Below are SevenNet-l3i5 values of Young's modulus, Debye temperature, mean nearest-neighbour distance and elastic constant C44 for 10 elemental crystals, all calculated with SevenNet.

| crystal | structure | Young's modulus (GPa) | elastic Debye temperature (K) | mean nearest-neighbour distance (Å) | C44 (GPa) |
|---|---|---|---|---|---|
| Ca | fcc | 18.6 | 204 | 3.9102 | 10.85 |
| Ta | bcc | 61.7 | 147 | 2.8767 | 17.43 |
| Se | Pm-3m | 28.7 | 157 | 2.8277 | 7.07 |
| Re | fcc | 267.1 | 296 | 2.7756 | 126.22 |
| Mo | bcc | 94.6 | 244 | 2.7465 | 16.63 |
| Cu | fcc | 111.2 | 313 | 2.5548 | 63.27 |
| Ge | diamond | 70.1 | 266 | 2.4897 | 28.71 |
| Cr | bcc | 236.1 | 507 | 2.4707 | 107.44 |
| Si | diamond | 123.1 | 557 | 2.3671 | 57.34 |
| C | diamond | 890.7 | 1912 | 1.5463 | 478.23 |

Crystals with a larger mean nearest-neighbour distance tend to have a lower Debye temperature. The trend does not hold for Ca and Ta, among others: Ca has the larger mean nearest-neighbour distance of the two (3.9102 Å against 2.8767 Å) but a higher Debye temperature (204 K against 147 K). C sits at the bottom of the mean nearest-neighbour distance range with 1.5463 Å, and Ca at the top with 3.9102 Å.